Crystals of four elements compared by maximum atomic spin moment, density of states near the Fermi level and degree of spin polarisation near the Fermi level

Here you will find 6 crystals of four elements, each with its maximum atomic spin moment, density of states near the Fermi level and degree of spin polarisation near the Fermi level as calculated in SIESTA at the optB88-vdW level. The crystal structures were relaxed with r2SCAN before these calculations.

| crystal | structure | max. spin moment of an atom (μB) | DOS within 0.2 eV of the Fermi level (states/eV per atom) | degree of spin polarisation (%) |
|---|---|---|---|---|
| Y2TiAlO6 | P4/mmm | 0.396 | 0.35 | 40.39 |
| HfTiCrN3 | Imm2 | 2.272 | 0.35 | 21.61 |
| NaLaRu2O6 | Imm2 | 1.092 | 0.63 | 16.48 |
| KLaRu2O6 | Imm2 | 1.168 | 0.53 | 14.32 |
| LiLaRu2O6 | Imm2 | 0.770 | 0.76 | 6.08 |
| BaSrRu2O6 | Imm2 | 0.993 | 0.59 | 4.23 |

The degree of spin polarisation near the Fermi level ranges from 4.23 % for BaSrRu2O6 up to 40.39 % for Y2TiAlO6. In general, where the degree of spin polarisation near the Fermi level is higher, the density of states near the Fermi level is lower, with some exceptions. NaLaRu2O6 does not fit this tendency. Its degree of spin polarisation near the Fermi level is higher than that of KLaRu2O6 (16.48 % against 14.32 %), yet its density of states near the Fermi level is higher (0.63 states/eV per atom against 0.53 states/eV per atom). The series LiLaRu2O6 6.08 %, NaLaRu2O6 16.48 %, KLaRu2O6 14.32 % shows no steady trend in the degree of spin polarisation near the Fermi level down the group.